Here we present density of states near the Fermi level and maximum atomic spin moment for 17 crystals of four elements, all calculated with PBE in CP2K 2026.2. Before the calculations, the structures were relaxed using PBEsol.

| crystal | DOS within 0.2 eV of the Fermi level (states/eV per atom) | max. spin moment of an atom (μB) |
|---|---|---|
| HfTi2Cr2N5 (R3m) | 0.89 | 0.000 |
| MnFeCo2Ni4 (P-4m2) | 0.89 | 3.266 |
| SrCoCO2 (P4/mmm) | 0.71 | 0.000 |
| VMnCS (P3m1) | 0.64 | 2.449 |
| TaMnSi2Pb2 (C2/m) | 0.55 | 4.153 |
| Sr2CoTeO6 (I4/m) | 0.53 | 2.662 |
| Al4CoNiRh2 (P4/mmm) | 0.49 | 0.368 |
| La2GaRuO6 (I4/m) | 0.47 | 0.798 |
| KTiSeO (Pmm2) | 0.46 | 1.144 |
| MnAlAgPt (F-43m) | 0.43 | 4.034 |
| LaYV2O6 (P-3m1) | 0.41 | 2.050 |
| Sc2NiBiO6 (R3) | 0.40 | 0.908 |
| MnFe2NiB4 (Pm) | 0.39 | 1.724 |
| La2ScRuO6 (Fm-3m) | 0.32 | 0.798 |
| ZnCoSO (P3m1) | 0.31 | 2.559 |
| La2GaRuO6 (P4/mmm) | 0.30 | 0.537 |
| YCrAsS (P4/nmm) | 0.23 | 3.411 |

Here the density of states near the Fermi level and the maximum atomic spin moment appear largely unrelated.